## Distance to the site's neighbours and density of states near the Fermi level of point defects in crystals that contain oxygen: calculated values

The table lists 10 point defects in crystals that contain oxygen together with their distance to the site's neighbours and density of states near the Fermi level. All values were calculated with PBEsol in Quantum ESPRESSO.

```
crystal    crystal structure                      defect  mean distance to neighbours (Å)  DOS within 0.4 eV of the Fermi level (states/eV per atom)
KBa2Nb3O9              P-3m1                     16.7% W                            1.987                                                        0.2
SnO                        –                25% F, sheet                            2.370                                                        0.4
Ti2CO                   R-3m   P-doped, cell of 28 atoms                            2.301                                                        0.4
CoPtO2                  R-3m  Se-doped, cell of 28 atoms                            2.018                                                        0.5
Ba2NbFeO6             P4/mmm                    12.5% La                            2.812                                                        0.2
CuO              zinc blende                       25% N                            1.822                                                        0.8
Ti3NbO8                 Cmmm                     6.25% N                            1.925                                                        0.4
VO2                 P4_2/mnm  Cr-doped, cell of 24 atoms                            1.923                                                        0.5
Sr2CuO3                 Immm                       10% Y                            2.394                                                        0.2
ZrNbO4                 P-4m2  Ta-doped, cell of 24 atoms                            1.930                                                        0.6
```

- The distance to the site's neighbours ranges from 1.822 Å for CuO with 25% N to 2.812 Å for Ba2NbFeO6 with 12.5% La. So Ba2NbFeO6 with 12.5% La has the largest value, and CuO with 25% N has the smallest.
- A tendency appears when we sort by the density of states near the Fermi level. As the density of states near the Fermi level becomes higher, the distance to the site's neighbours mostly becomes smaller.
- An example against the trend is SnO with 25% F compared with KBa2Nb3O9 with 16.7% W. With 0.4 states/eV per atom against 0.2 states/eV per atom, SnO with 25% F has the higher density of states near the Fermi level. Its distance to the site's neighbours, however, is larger: 2.370 Å against 1.987 Å.